Computed band gaps for a set of crystals that contain oxygen

This table gives band gaps for 17 crystals that contain oxygen. The values are not measured. They were calculated with HSE06, using PySCF 2.15.1. All structures had first been relaxed with r2SCAN. The properties were then calculated with another method. The mean atomic mass in the table is not a result of the calculations. It follows directly from the chemical formula.

| crystal | structure | mean atomic mass (u) | band gap (eV) |
|---|---|---|---|
| HfPbO3 | cubic perovskite | 87 | 3.476 |
| CdO | wurtzite | 64 | 0.719 |
| SnO2 | rutile | 50 | 2.423 |
| Cu2O | Pn-3m | 48 | 1.763 |
| BaTiO3 | R3m | 47 | 3.648 |
| Ca3GeO | Pm-3m | 42 | 0.606 |
| SrAgCO3F | P-6m2 | 39 | 3.520 |
| RbSrCO3F | P-6m2 | 36 | 6.071 |
| KNbO3 | R3m | 36 | 3.538 |
| GeO2 | Fd-3m | 35 | 4.596 |
| GeO2 | rutile | 35 | 3.300 |
| Ca3ZnO4 | Pm-3m | 31 | 2.197 |
| KSrCO3F | P-6m2 | 29 | 6.059 |
| CaO | rock salt | 28 | 5.245 |
| SiGeO4 | Cmmm | 27 | 4.881 |
| SiGeO4 | F-43m | 27 | 6.048 |
| SiO2 | Fd-3m | 20 | 7.062 |

Of all crystals in the table, SiO2 has the largest band gap and Ca3GeO the smallest. In general, the mean atomic mass is lower where the band gap is larger, although there are exceptions. The tendency does not hold for BaTiO3 and Ca3ZnO4. For BaTiO3, the band gap is 3.648 eV and the mean atomic mass is 47 u. For Ca3ZnO4, they are 2.197 eV and 31 u. So BaTiO3 has the larger band gap but the higher mean atomic mass.